### Table of Poisson's ratio and volume per atom for crystals that contain titanium

The table below lists Poisson's ratio and volume per atom for 9 crystals that contain titanium. All values were calculated at the SevenNet-l3i5 level with SevenNet.

| crystal | structure | Poisson's ratio | volume per atom (Å³) |
|---|---|---|---|
| TiCo6Si6 | P6/mmm | 0.317 | 11.765 |
| TiSiO4 | R-3m | 0.389 | 20.617 |
| TiW6 | C2/m | 0.390 | 16.245 |
| ScTiRuBiO6 | R3 | 0.398 | 12.467 |
| TiTaSiC | R3m | 0.315 | 13.355 |
| Ti2Ta3NbN6 | P-6m2 | 0.309 | 10.510 |
| HfTi2C3 | I4/mmm | 0.213 | 11.118 |
| Ba2SrTi3O9 | P-3m1 | 0.249 | 12.850 |
| TiC | rock salt | 0.204 | 10.184 |

The highest Poisson's ratio in the table belongs to ScTiRuBiO6 (0.398), the lowest to TiC (0.204). A larger volume per atom mostly goes with a higher Poisson's ratio in this set. A counterexample is TiSiO4 against ScTiRuBiO6: its volume per atom is larger (20.617 Å³ against 12.467 Å³), but its Poisson's ratio of 0.389 is lower than the 0.398 of ScTiRuBiO6. The 3 crystals that contain carbon have a mean Poisson's ratio of 0.244. For the others the mean is 0.342.